We calculate the mean nearest-neighbour distance and band gap of 6 sheets that contain antimony with PBEsol in CP2K 2026.2 and collect the values in the table below.

| crystal | mean nearest-neighbour distance (Å) | band gap (eV) |
|---|---|---|
| Sb2S3 | 2.7269 | 0.68 |
| Sb2Se3 | 2.8524 | 0.49 |
| SnBiSbTe4 | 3.0424 | 0.22 |
| Sb2Te3 | 3.0513 | 0.67 |
| GeSb2Te2Se2 | 2.8702 | 0.63 |
| InSb3Te2Se4 | 2.8679 | 0.55 |

Sorting by the band gap leaves the mean nearest-neighbour distance without any clear pattern. The band gap ranges from 0.22 eV for SnBiSbTe4 to 0.68 eV for Sb2S3.